## Electron affinity and minimum direct gap in films that contain tellurium

Using Quantum ESPRESSO and PBE, I worked out the electron affinity and minimum direct gap of 14 films that contain tellurium. The results are gathered in the table. The atomic positions and cells had been relaxed with PBEsol before I ran these calculations.

```
crystal          crystal structure                     film  electron affinity (eV)  minimum direct gap (eV)
Zn2TeS(11-20)                 P3m1                    8.1 Å                     3.4                    2.037
CdHgTeS(11-20)                 R3m                    8.7 Å                     4.4                    0.936
Mg2TeSe(11-20)                   –   9 Å, Se at the surface                     3.4                    2.705
MgTe(11-20)                      –   9 Å, Te at the surface                     3.2                    2.748
Al2TeC(11-20)                  R3m                    3.6 Å                     3.5                    1.608
CaPbTe2(11-20)                   –   9 Å, Te at the surface                     3.2                    1.710
SrTe(110)                rock salt                   18.7 Å                     2.7                    1.483
ZnHgTeSe(11-20)               P3m1                    8.6 Å                     4.3                    1.124
Cd5Te2S3(110)                    –  10 Å, Te at the surface                     4.0                    0.928
Pb2TeS(11-20)                 R-3m                    8.7 Å                     3.6                    1.193
Mg2TeS(11-20)                    –    9 Å, S at the surface                     3.3                    2.757
Pb2TeSe(11-20)                R-3m                    4.4 Å                     3.4                    1.353
LiSbTe2(10-10)               P-3m1                   14.8 Å                     4.1                    1.002
HgCdTe2(11-20)                 R3m                    9.2 Å                     4.1                    0.968
```

I see a general tendency for the electron affinity to be smaller when the minimum direct gap is larger. It is a tendency, not a law. Mg2TeSe(11-20) and SrTe(110) break the pattern. With 2.705 eV, Mg2TeSe(11-20) has the larger minimum direct gap (against 1.483 eV for SrTe(110)), while its electron affinity of 3.4 eV is larger than the 2.7 eV of SrTe(110). Likewise, ZnHgTeSe(11-20) has a larger minimum direct gap than Cd5Te2S3(110) (1.124 eV and 0.928 eV), while the electron affinity of ZnHgTeSe(11-20), 4.3 eV, is larger than the 4.0 eV of Cd5Te2S3(110). Of all the crystals in the table, CdHgTeS(11-20) has the largest electron affinity, 4.4 eV. The smallest electron affinity, 2.7 eV, belongs to SrTe(110).